Below are maximum zone-centre phonon frequency without LO shift, band gap and volume per atom for 6 crystals of two elements. All numbers come from our own PBE+SOC calculations in the unnamed plane-wave code.

| crystal | max. phonon at Γ, no LO shift (cm⁻¹) | band gap (eV) | volume per atom (Å³) |
|---|---|---|---|
| ZrSi2 (I4/mmm) | 278.3 | 0.000 | 16.5 |
| LiAu (CsCl type) | 333.6 | 0.000 | 15.0 |
| TaSi2 (I4/mmm) | 337.8 | 0.000 | 14.7 |
| RbAu (CsCl type) | 61.0 | 0.370 | 36.8 |
| SnO2 (P4_2/mnm) | 706.6 | 0.691 | 12.6 |
| CsAu (CsCl type) | 47.6 | 1.048 | 41.6 |

Sorting the crystals by maximum zone-centre phonon frequency without LO shift gives exactly the reverse of their order by volume per atom, without exception.